Using HSEsol in VASP, we calculated the ionisation energy, electron affinity and minimum direct gap of 8 films with (001) faces, and the results are collected in the table below. Before any of these values were calculated, the structures were relaxed using PBEsol.

| crystal | crystal structure | film | ionisation energy (eV) | electron affinity (eV) | minimum direct gap (eV) |
|---|---|---|---|---|---|
| BaH2(001) | Pnma | 7.8 Å | 4.3 | 0.85 | 3.50 |
| PbS(001) | rock salt | 5.9 Å | 4.9 | 2.65 | 2.21 |
| SiGe(001) | Pmma | 11.1 Å, H-capped | 5.2 | 3.43 | 1.77 |
| TaInO4(001) | P2/c | 7.8 Å | 7.8 | 3.55 | 4.22 |
| TiO2(001) | P4_2/mnm | 7.4 Å | 6.7 | 3.71 | 3.12 |
| PbTe(001) | rock salt | 16.1 Å | 4.9 | 3.76 | 1.14 |
| Mg4Sb2O(001) | I4/mmm | 14.4 Å | 4.6 | 4.25 | 1.04 |
| RhAsTe(001) | P2_13 | 15.4 Å | 5.3 | 4.70 | 0.73 |

No crystal in the table has an electron affinity above that of RhAsTe(001), which comes to 4.70 eV, and none falls below that of BaH2(001), at 0.85 eV. On the whole, crystals with a larger electron affinity have a smaller minimum direct gap, though the rule is not strict. The comparison of TaInO4(001) with PbS(001) goes against the trend. With 3.55 eV to 2.65 eV, TaInO4(001) has the larger electron affinity, but with 4.22 eV to 2.21 eV, its minimum direct gap is the larger of the two. TiO2(001) and SiGe(001) break the pattern too: TiO2(001) has the larger electron affinity (3.71 eV against 3.43 eV), yet its minimum direct gap, at 3.12 eV, is larger than that of SiGe(001) (1.77 eV).